For 10 point defects in crystals that contain magnesium, the maximum shift of a host atom and defect formation energy given here were calculated with MACE-MPA-0, using MACE 0.3.16.

| crystal | crystal structure | defect | max. shift of a host atom (Å) | defect formation energy (eV) |
|---|---|---|---|---|
| Mg2Zn3CdO6 | P3m1 | Mg interstitial, cell of 37 atoms | 2.36 | -0.40 |
| LaMg7 | P4/mmm | Mg interstitial, +2% biaxial strain in the (001) plane, cell of 65 atoms | 1.23 | 2.22 |
| Mg2VGaP4 | I-4 | V-on-Mg antisite (site 1 of 2), cell of 32 atoms | 0.22 | 0.85 |
| Mg3Zn2O5 | R-3m | Mg vacancy (site 1 of 2), cell of 39 atoms | 0.16 | 5.51 |
| MgGa2O4 | R3m | Mg vacancy (4-fold site), cell of 27 atoms | 0.14 | 8.59 |
| Mg2SiO4 | spinel | Mg vacancy, cell of 27 atoms | 0.13 | 7.33 |
| MgO | rock salt | Mg vacancy, cell of 31 atoms | 0.11 | 6.85 |
| MgCd | P3m1 | Cd vacancy (site 1 of 3), cell of 23 atoms | 0.10 | 0.37 |
| Mg14SiBi | Amm2 | Mg vacancy (site 1 of 7), cell of 31 atoms | 0.05 | 0.81 |
| Mg | fcc | C interstitial, cell of 28 atoms | 0.05 | 1.07 |

For the crystals listed, the defect formation energy and the maximum shift of a host atom appear to be unrelated in any clear way. These are neutral defects, and the energies assume that atoms are exchanged with the pure elements.